The table below lists 7 films that contain silicon with their work function, surface energy, mean nearest-neighbour distance and density of states near the Fermi level. All of these values come from revPBE calculations run in SIESTA.

```
crystal,crystal structure,film,work function (eV),surface energy (J/m²),mean nearest-neighbour distance (Å),DOS within 0.2 eV of the Fermi level (states/eV per atom)
TiVSi4(010),Amm2,6.9 Å,4.2,1.7,2.470,0.54
HfNi2Si2(100),I4/mmm,7.5 Å,4.3,2.3,2.376,0.86
TiSi(010),Cmmm,4.1 Å,3.2,1.0,2.645,0.52
ZrCo2Si2(100),I4/mmm,5.6 Å,4.1,2.5,2.356,1.08
CaSi2(10-11),R-3m,19.4 Å,3.7,0.9,2.635,0.35
Y2AlSi2Sn(010),C2/m,4.2 Å,3.0,0.9,2.693,0.48
Pt2Si(101),I4/mmm,9.9 Å,4.7,1.3,2.434,0.35
```

The mean nearest-neighbour distance and the work function mostly pull in opposite directions here. Where the mean nearest-neighbour distance is larger, the work function is usually smaller. One pair that breaks the pattern is Pt2Si(101) and ZrCo2Si2(100). The mean nearest-neighbour distance of Pt2Si(101) is 2.434 Å and that of ZrCo2Si2(100) is 2.356 Å, yet the work function of Pt2Si(101), 4.7 eV, is larger than the 4.1 eV of ZrCo2Si2(100).